This file covers 6 crystals of space group P3m1. Their c-axis Drude plasma energy, minimum optical phonon frequency and Fermi velocity are results of calculations with PBEsol in VASP, not measured values.

| crystal | c-axis Drude plasma energy (eV) | min. optical phonon at Γ (cm⁻¹) | mean Fermi velocity (×10⁵ m/s) |
|---|---|---|---|
| TiWC | 1.922 | 185.82 | 2.196 |
| CuAgRhIr | 5.300 | 57.73 | 3.849 |
| AlCuIr2 | 3.745 | 90.17 | 2.842 |
| Cu2AgRu | 5.103 | 64.43 | 4.240 |
| TiNbC | 3.987 | 189.69 | 2.629 |
| InAu2Pd | 6.457 | 54.68 | 7.522 |

Crystals with a higher minimum optical phonon frequency tend to have a lower Fermi velocity, although the relation is not strict. The tendency does not hold for Cu2AgRu and CuAgRhIr. Although the minimum optical phonon frequency of Cu2AgRu is higher (64.43 cm⁻¹ compared with 57.73 cm⁻¹), its Fermi velocity, 4.240 ×10⁵ m/s, is higher than that of CuAgRhIr, 3.849 ×10⁵ m/s. Of the crystals listed, TiNbC has the highest minimum optical phonon frequency (189.69 cm⁻¹) and InAu2Pd the lowest (54.68 cm⁻¹). Of the crystals listed, 3 contain copper. Their mean minimum optical phonon frequency is 70.78 cm⁻¹, against 143.40 cm⁻¹ for the remainder.